Table of Drude plasma energy, c-axis product of resistivity and mean free path and heat capacity at 300 K for crystals of space group P-6m2

PBEsol calculations in VASP give the Drude plasma energy, c-axis product of resistivity and mean free path and heat capacity at 300 K shown below for 13 crystals of space group P-6m2.

```
crystal  Drude plasma energy (eV)  c-axis product of resistivity and mean free path (×10⁻¹⁶ Ω m²)  isobaric heat capacity at 300 K (J/(K·mol of atoms))
Al3Ag                       8.794                                                            7.86                                                 24.37
Au2SnBi                     7.198                                                           12.72                                                 25.52
Al2CuAg                     6.931                                                           11.24                                                 24.30
NiIrRu2                     6.461                                                            6.39                                                 24.36
NiCu3                       6.417                                                           11.33                                                 24.19
Al3Ni                       6.389                                                            9.84                                                 23.47
VWN2                        5.409                                                            7.15                                                 18.59
ZrHfN2                      5.018                                                            6.56                                                 19.52
ZrTiN2                      4.428                                                            8.09                                                 18.90
NbVN2                       3.167                                                           15.46                                                 17.68
TaVN2                       3.005                                                           15.61                                                 17.88
TiMoN2                      2.176                                                           59.81                                                 18.12
TiWN2                       1.956                                                           73.96                                                 18.04
```

Crystals whose heat capacity at 300 K is higher tend to have a higher Drude plasma energy as well. Compared with NbVN2, TiMoN2 has a higher heat capacity at 300 K (18.12 J/(K·mol of atoms), 17.68 J/(K·mol of atoms)) and still a lower Drude plasma energy (2.176 eV, 3.167 eV).